This table gives the maximum shift of a host atom, density of states near the Fermi level and outward shift of the neighbours of 9 point defects in crystals that contain cadmium. The values come from PBEsol calculations run in Quantum ESPRESSO.

```
crystal,crystal structure,defect,max. shift of a host atom (Å),DOS within 0.4 eV of the Fermi level (states/eV per atom),mean outward shift of neighbours (Å)
CaHfCd6,P4/mmm,"Hf vacancy, cell of 31 atoms",0.06,0.607,0.0
MgCdAg2,Heusler,"Cd-on-Ag antisite, cell of 32 atoms",0.07,0.264,0.0
ScCd3,P6_3/mmc,"Cd-on-Sc antisite, cell of 24 atoms",0.09,0.537,0.0
Cd3Se2S,P-3m1,"S vacancy, cell of 23 atoms",0.09,0.144,0.1
CdAg,CsCl type,"Cd vacancy, cell of 31 atoms",0.12,0.281,-0.1
Li2CdPd,Heusler,"Pd vacancy, cell of 31 atoms",0.13,0.336,0.0
Cd2SeS,R-3m,"Se vacancy, cell of 27 atoms",0.16,0.117,0.2
CdCu3S4,P3m1,"Cu vacancy (site 2 of 3), cell of 31 atoms",0.18,0.685,0.1
CdSiAs2,R3m,"Si vacancy, cell of 27 atoms",2.05,0.269,-0.5
```

The largest value of the density of states near the Fermi level is 0.685 states/eV per atom, for the Cu vacancy in CdCu3S4. The smallest is 0.117 states/eV per atom, for the Se vacancy in Cd2SeS. Knowing the outward shift of the neighbours of a crystal here gives no clear hint about its density of states near the Fermi level.